For 7 indium-doped crystals that contain sulfur, the distance to the site's neighbours and maximum gap near the Fermi level were calculated with PBE using the unnamed code, and the results are given in the following table.

```json
[
  {"crystal": "Ga2HgS4", "crystal structure": "I-4", "defect": "In-doped, cell of 35 atoms", "mean distance to neighbours (Å)": 2.58, "max. gap near the Fermi level (eV)": 1.43},
  {"crystal": "Zn4Cd2Te3S3", "crystal structure": "Cm", "defect": "In-doped, cell of 36 atoms", "mean distance to neighbours (Å)": 2.73, "max. gap near the Fermi level (eV)": 0.44},
  {"crystal": "CdSO4", "crystal structure": "Pmn2_1", "defect": "In-doped, cell of 24 atoms", "mean distance to neighbours (Å)": 2.46, "max. gap near the Fermi level (eV)": 1.74},
  {"crystal": "Zn2Cd3S5", "crystal structure": "Cm", "defect": "In-doped, cell of 30 atoms", "mean distance to neighbours (Å)": 2.58, "max. gap near the Fermi level (eV)": 1.12},
  {"crystal": "WS2", "crystal structure": "–", "defect": "In-doped, sheet, cell of 36 atoms", "mean distance to neighbours (Å)": 2.61, "max. gap near the Fermi level (eV)": 0.77},
  {"crystal": "CdS", "crystal structure": "wurtzite", "defect": "In-doped, cell of 36 atoms", "mean distance to neighbours (Å)": 2.56, "max. gap near the Fermi level (eV)": 0.99},
  {"crystal": "SiS2", "crystal structure": "–", "defect": "In-doped, sheet, cell of 24 atoms", "mean distance to neighbours (Å)": 2.50, "max. gap near the Fermi level (eV)": 3.11}
]
```

The largest maximum gap near the Fermi level in the table was that of In-doped SiS2 (3.11 eV), and the smallest was that of In-doped Zn4Cd2Te3S3 (0.44 eV). The maximum gap near the Fermi level and the distance to the site's neighbours generally moved in opposite directions: a larger maximum gap near the Fermi level mostly went with a smaller distance to the site's neighbours. One exception was In-doped Ga2HgS4, whose maximum gap near the Fermi level of 1.43 eV was larger than the 0.99 eV of In-doped CdS, while its distance to the site's neighbours, 2.58 Å, was larger than that of In-doped CdS, 2.56 Å.